Crystals of space group Pmma: volume per atom and density

Listed here are 7 crystals of space group Pmma with their volume per atom and density, calculated at the PET-OMat-S+D3(BJ) level using UPET 0.3.1. The mean atomic mass is fixed by the formula of each crystal and is therefore not a calculated result.

| crystal | volume per atom (Å³) | mean atomic mass (u) | density (g/cm³) |
|---|---|---|---|
| MgCl2 | 22.5 | 31.74 | 2.344 |
| RbCaIBr2 | 39.0 | 82.45 | 3.510 |
| CuSiO3 | 11.6 | 27.93 | 3.999 |
| HfTiO4 | 12.7 | 48.39 | 6.307 |
| WMoS4 | 17.6 | 68.01 | 6.425 |
| CsAuTe | 39.2 | 152.49 | 6.463 |
| WMoSe4 | 19.9 | 99.28 | 8.292 |

- The density is highest for WMoSe4 and lowest for MgCl2, with values of 8.292 g/cm³ and 2.344 g/cm³.
- Crystals with a higher density mostly have a higher mean atomic mass as well.
- The tendency does not hold for HfTiO4 and RbCaIBr2. The density is 6.307 g/cm³ for HfTiO4 and 3.510 g/cm³ for RbCaIBr2, so it is higher for HfTiO4, whereas the mean atomic mass of HfTiO4 (48.39 u) is lower than that of RbCaIBr2 (82.45 u).
- RbCaIBr2 has heavier atoms than HfTiO4 but is still less dense, since each atom takes up more room (39.0 Å³ against 12.7 Å³).